**Computed values of surface energy and mean nearest-neighbour distance for films with (0001) faces**

Values of surface energy and mean nearest-neighbour distance are given for 9 films with (0001) faces. All were obtained from SevenNet-l3i5 calculations performed with SevenNet.

```
crystal,crystal structure,film,surface energy (J/m²),mean nearest-neighbour distance (Å)
Te(0001),P3_121,8.0 Å,0.19,2.7254
Ti3Se4(0001),P6_3/m,3.6 Å,0.47,2.4610
AlGaO3(0001),R-3,13.3 Å,0.88,1.8770
Al3Cu2(0001),P-3m1,5.0 Å,1.27,2.5324
Al2O3(0001),R-3c,10.8 Å,1.54,1.8163
GaCo3(0001),P6_3/mmc,6.1 Å,1.76,2.4875
Fe4Co(0001),R-3m,8.2 Å,2.37,2.2819
Fe3Re(0001),P6_3/mmc,10.0 Å,2.54,2.4907
V2Mn(0001),CdI2 type,10.4 Å,2.99,2.4860
```

For these crystals, the mean nearest-neighbour distance and the surface energy appear unrelated. Of the crystals listed, Te(0001) has the largest mean nearest-neighbour distance (2.7254 Å) and Al2O3(0001) the smallest (1.8163 Å). GaCo3(0001) and V2Mn(0001) differ little in mean nearest-neighbour distance, 2.4875 Å compared with 2.4860 Å, but considerably in surface energy, 1.76 J/m² compared with 2.99 J/m².